**Values of birefringence, refractive index and minimum direct gap in a set of crystals of three elements**

For 10 crystals of three elements, the birefringence, refractive index and minimum direct gap were calculated with r2SCAN using the unnamed code, and the results are collected below. Before the property calculations, each structure was relaxed with PBE.

| crystal | structure | birefringence, extraordinary less ordinary index | long-wavelength refractive index | minimum direct gap (eV) |
|---|---|---|---|---|
| ZnRh2O4 | spinel | 0.00 | 2.70 | 1.326 |
| ScGa2N3 | P6_3mc | -0.02 | 2.44 | 2.473 |
| ScAlN2 | P3m1 | -0.02 | 2.31 | 3.272 |
| Ga2CdS4 | I-4 | 0.00 | 2.32 | 2.571 |
| AlBN2 | P3m1 | -0.01 | 2.13 | 5.005 |
| Si3Ge3N8 | P-6 | 0.02 | 2.11 | 3.482 |
| GaAlN2 | P3m1 | 0.03 | 2.20 | 2.880 |
| AlGa2N3 | P6_3mc | 0.03 | 2.25 | 2.774 |
| LiAgF2 | R-3m | -0.22 | 1.88 | 3.491 |
| MgRh2O4 | spinel | 0.00 | 2.48 | 1.546 |

The minimum direct gap of Si3Ge3N8 (3.482 eV) is close to that of LiAgF2 (3.491 eV), yet their birefringence values differ clearly (0.02 and -0.22). Compared across the table, minimum direct gap and birefringence follow no evident pattern.